### Longitudinal speed of sound and mean nearest-neighbour distance of crystals of three elements

Here are 18 crystals of three elements. We calculated their longitudinal speed of sound and mean nearest-neighbour distance with SevenNet-0, using SevenNet.

| crystal | longitudinal speed of sound (km/s) | mean nearest-neighbour distance (Å) |
|---|---|---|
| ThSbSe (P4/nmm) | 3.382 | 3.025 |
| Th8CdCu3 (P422) | 2.919 | 3.006 |
| Sc3In2N5 (R-3m) | 6.815 | 2.273 |
| Fe2Ni5Rh (Pmmm) | 5.225 | 2.491 |
| CuAuSn8 (C222) | 2.711 | 2.833 |
| Nb6GaPt (Pm-3) | 4.976 | 2.673 |
| ScInN2 (P3m1) | 6.147 | 2.128 |
| Nb2Mn3Mo (R-3m) | 5.413 | 2.621 |
| Cd2TeSe (R3m) | 2.998 | 2.738 |
| ZrHf5N2 (C2) | 4.220 | 2.245 |
| MnPbSe2 (I4_1/amd) | 3.800 | 2.847 |
| ThOs2Ge2 (I4/mmm) | 3.626 | 2.643 |
| KCdF3 (cubic perovskite) | 4.548 | 2.423 |
| Ta2WSi6 (C222) | 5.524 | 2.565 |
| TaNbCo4 (P-6m2) | 5.081 | 2.504 |
| ZrHf3N4 (Imm2) | 5.850 | 2.265 |
| NbAlRu2 (P4/mmm) | 5.648 | 2.670 |
| Ge3Sn3N8 (Cc) | 5.922 | 1.910 |

Which crystal has the highest longitudinal speed of sound? That's Sc3In2N5, at 6.815 km/s. The lowest belongs to CuAuSn8, at 2.711 km/s. The mean nearest-neighbour distance and the longitudinal speed of sound mostly pull in opposite directions. The crystals with the larger mean nearest-neighbour distance tend to have the lower longitudinal speed of sound. The trend isn't perfect. Compare NbAlRu2 with ZrHf5N2. Mean nearest-neighbour distance: 2.670 Å and 2.245 Å. Longitudinal speed of sound: 5.648 km/s and 4.220 km/s. So NbAlRu2 has the larger mean nearest-neighbour distance, but its longitudinal speed of sound is higher. Here's a pair worth a look. Mean nearest-neighbour distance: 2.621 Å for Nb2Mn3Mo, 2.643 Å for ThOs2Ge2. Close. Longitudinal speed of sound: 5.413 km/s and 3.626 km/s. Not close. Now group them. Crystals that contain thorium: 3 of them, mean longitudinal speed of sound 3.309 km/s. All the others: mean longitudinal speed of sound 4.992 km/s.